Distance to the site's neighbours, change in volume per atom and density of states near the Fermi level across point defects in crystals that contain nickel

Below are 10 point defects in crystals that contain nickel with their distance to the site's neighbours, change in volume per atom and density of states near the Fermi level, all computed at the PBE level using VASP.

\begin{tabular}{lrrrrr}
\hline
crystal & crystal structure & defect & mean distance to neighbours (Å) & change in volume (\%) & DOS within 0.4 eV of the Fermi level (states/eV per atom) \\
\hline
LuNi2 & cubic Laves & 12.5\% Sc & 2.94 & -0.88 & 0.76 \\
AlNi & P4/mmm & Fe-doped, −1\% biaxial strain in the (001) plane, cell of 32 atoms & 2.49 & -0.12 & 0.47 \\
Al3CoNiRu & P3m1 & 16.7\% Pd & 2.57 & 0.56 & 0.48 \\
Co3Ni2Cu & P-3m1 & 16.7\% Fe & 2.51 & 0.68 & 1.07 \\
Co3Ni2Pt2 & I4/mmm & 25\% Ag & 2.68 & 0.81 & 1.30 \\
CoNiSi4 & P4/mmm & Cu-doped, cell of 24 atoms & 2.40 & 1.24 & 0.20 \\
CoNi4Si10 & Immm & 25\% Cu & 2.41 & 2.54 & 0.29 \\
CoNi2RuSi8 & P2/m & Zn-doped, cell of 24 atoms & 2.50 & 2.95 & 0.29 \\
Ni3PdSi4 & Pm & 16.7\% Pt & 2.62 & 3.18 & 0.31 \\
NiSi2 & R-3m & 12.5\% Sb, −2\% biaxial strain in the (111) plane & 2.68 & 7.73 & 0.36 \\
\hline
\end{tabular}

Broadly, a higher density of states near the Fermi level goes with a larger distance to the site's neighbours in this set. Co3Ni2Cu with 16.7% Fe runs against this trend: its density of states near the Fermi level is higher than that of NiSi2 with 12.5% Sb (1.07 states/eV per atom against 0.36 states/eV per atom), yet its distance to the site's neighbours, at 2.51 Å, is smaller than the 2.68 Å of NiSi2 with 12.5% Sb. Of all entries, LuNi2 with 12.5% Sc has the largest distance to the site's neighbours, at 2.94 Å, and Cu-doped CoNiSi4 the smallest, at 2.40 Å. Averaged over the 6 entries that contain cobalt, the distance to the site's neighbours is 2.51 Å. For the rest it is 2.68 Å.